# Results for crystals that contain lead: mean nearest-neighbour distance and density

The table lists the mean nearest-neighbour distance and density of 14 crystals that contain lead, calculated with SevenNet-0 in SevenNet. The mean atomic mass is given for reference. It comes from the formula, not from the calculations.

| crystal | structure | mean nearest-neighbour distance (Å) | density (g/cm³) | mean atomic mass (u) |
|---|---|---|---|---|
| Au4PbBi | F-43m | 3.029 | 15.0 | 200.7 |
| La2FeMoPb2 | P-4m2 | 2.918 | 9.1 | 140.7 |
| Cs2CdPbCl6 | P4/mmm | 2.917 | 3.9 | 79.8 |
| HfNiPb | half-Heusler | 2.685 | 12.4 | 148.1 |
| Pd8SiPb3 | P-6m2 | 2.643 | 11.7 | 125.1 |
| Cs2PbO3 | Cmc2_1 | 2.444 | 6.1 | 86.8 |
| LiPb2BiO6 | P4/mmm | 2.293 | 7.9 | 72.6 |
| BaSn2PbO6 | P4/nbm | 2.218 | 7.8 | 67.8 |
| SrNb2PbO6 | I-42m | 2.188 | 7.0 | 57.7 |
| BaZrRuPbO6 | P4mm | 2.163 | 7.3 | 63.3 |
| HfSnPb2O6 | Amm2 | 2.151 | 9.3 | 80.8 |
| Zr2TiPb3O9 | P3m1 | 2.092 | 7.6 | 66.4 |
| CeAl2PbO6 | R32 | 2.017 | 7.5 | 49.7 |
| Li8GePbO8 | Amm2 | 1.915 | 4.0 | 25.7 |

- Au4PbBi has the highest density in the table, 15.0 g/cm³, and Cs2CdPbCl6 the lowest, 3.9 g/cm³.
- As a rule, the density is higher for the crystals whose mean atomic mass is higher.
- Cs2CdPbCl6 departs from the tendency relative to CeAl2PbO6: a higher mean atomic mass (79.8 u against 49.7 u) with a lower density (3.9 g/cm³ against 7.5 g/cm³).
- Volume per atom: 34.19 Å³ for Cs2CdPbCl6, 11.07 Å³ for CeAl2PbO6. This explains why Cs2CdPbCl6 is less dense than CeAl2PbO6 despite its heavier atoms, as density equals mean atomic mass over volume per atom.
- Averaged over the 9 crystals that contain oxygen, the density is 7.2 g/cm³. Over the remaining crystals it is 10.4 g/cm³.
- With a mean atomic mass of 79.8 u for Cs2CdPbCl6 and 80.8 u for HfSnPb2O6, the two are almost equal in mean atomic mass. Their density, at 3.9 g/cm³ and 9.3 g/cm³, is not.

The calculations do not address whether these crystals can all be made. Some have not been made.